# Computed defect formation energy and gap between filled and empty levels of point defects in crystals that contain zinc

Calculations with r2SCAN in GPAW gave defect formation energy and gap between filled and empty levels for 10 point defects in crystals that contain zinc. The table collects the results.

| crystal | crystal structure | defect | defect formation energy (eV) | gap between filled and empty levels (eV) |
|---|---|---|---|---|
| Mg3ZnS3O | Amm2 | Mg-on-Zn antisite, cell of 32 atoms | −1.087 | 2.87 |
| Zn2Cd2SeS3 | P3m1 | Cd-on-Zn antisite (next to 4 S), cell of 32 atoms | 0.187 | 1.68 |
| Zn4Te3Se | Amm2 | Te-on-Se antisite, cell of 32 atoms | 0.370 | 1.42 |
| ZnCdO2 | P3m1 | Cd-on-Zn antisite (site 2 of 2), cell of 32 atoms | 0.798 | 0.19 |
| CdZnS2 | P-4m2 | S interstitial, cell of 33 atoms | 1.516 | 1.61 |
| ZnHgTeSe | P3m1 | Hg interstitial, cell of 37 atoms | 1.699 | 0.00 |
| MgZn2O3 | R3 | O vacancy (site 4 of 4), cell of 23 atoms | 4.251 | 2.04 |
| Zn2Co3O8 | P6_3mc | Co vacancy, cell of 25 atoms | 7.122 | 0.00 |
| ScZnInO4 | R3m | In vacancy, cell of 27 atoms | 9.288 | 0.00 |
| MgZnSiO4 | Cm | Si vacancy (site 2 of 2), cell of 27 atoms | 12.267 | 0.00 |

Where the gap between filled and empty levels is larger, the defect formation energy is usually lower. Compare the O vacancy in MgZn2O3 with the Te-on-Se antisite in Zn4Te3Se. The gap between filled and empty levels of the O vacancy in MgZn2O3 is larger: 2.04 eV against 1.42 eV. The defect formation energy of the O vacancy in MgZn2O3 is higher: 4.251 eV against 0.370 eV. Of the crystals in the table, the Si vacancy in MgZnSiO4 has the highest defect formation energy, at 12.267 eV. The lowest defect formation energy belongs to the Mg-on-Zn antisite in Mg3ZnS3O, at −1.087 eV.

Defect energies are given for neutral defects. The reference for exchanged atoms is the pure elements.